Computed ionisation energy, electron affinity, minimum direct gap and mean nearest-neighbour distance for films with (10-10) faces that contain selenium

For 14 films with (10-10) faces that contain selenium, the ionisation energy, electron affinity, minimum direct gap and mean nearest-neighbour distance were calculated with PBEsol using GPAW, and the results are collected below.

```
crystal,crystal structure,film,ionisation energy (eV),electron affinity (eV),minimum direct gap (eV),mean nearest-neighbour distance (Å)
Sn3Te2Se(10-10),P-3m1,7.6 Å,4.9,4.46,0.55,2.873
Sn2PbSe2S(10-10),P-3m1,10.9 Å,4.6,4.40,0.21,2.769
Pb3SeS2(10-10),P-3m1,7.3 Å,5.1,4.21,1.01,2.730
CdSe(10-10),wurtzite,18.7 Å,5.7,4.76,0.92,2.601
CdPb2SeS2(10-10),P-3m1,3.6 Å,4.5,4.06,0.82,2.590
ZnHgSe2(10-10),P6_3mc,10.8 Å,5.3,4.78,0.54,2.466
Zn3TeSe2(10-10),–,"10 Å, Te at the surface",4.9,3.75,1.10,2.440
Zn4TeSe3(10-10),–,"14 Å, Te at the surface",4.9,3.88,0.99,2.439
MgZnSe2(10-10),P6_3mc,3.5 Å,6.0,3.48,2.49,2.395
ZnSe(10-10),wurtzite,10.3 Å,5.7,3.97,1.69,2.390
Zn4Se3S(10-10),–,"14 Å, S at the surface",5.8,4.10,1.68,2.360
Zn3Se2S(10-10),–,"10 Å, S at the surface",5.9,4.02,1.84,2.334
Zn3SeS2(10-10),–,"10 Å, Se at the surface",5.5,3.68,1.80,2.309
Al6SeC3S2(10-10),P31m,10.4 Å,4.8,3.31,1.54,2.016
```

Values of mean nearest-neighbour distance range from 2.016 Å for Al6SeC3S2(10-10) to 2.873 Å for Sn3Te2Se(10-10). Across the table, a larger mean nearest-neighbour distance generally occurs with a smaller minimum direct gap. The trend does not hold for MgZnSe2(10-10) and Al6SeC3S2(10-10), among others: MgZnSe2(10-10) has the larger mean nearest-neighbour distance of the two (2.395 Å against 2.016 Å) but a larger minimum direct gap (2.49 eV against 1.54 eV). The same kind of exception is seen for Pb3SeS2(10-10) relative to ZnHgSe2(10-10). The mean nearest-neighbour distance of Pb3SeS2(10-10) is larger at 2.730 Å versus 2.466 Å, yet its minimum direct gap of 1.01 eV is larger than the 0.54 eV found for ZnHgSe2(10-10).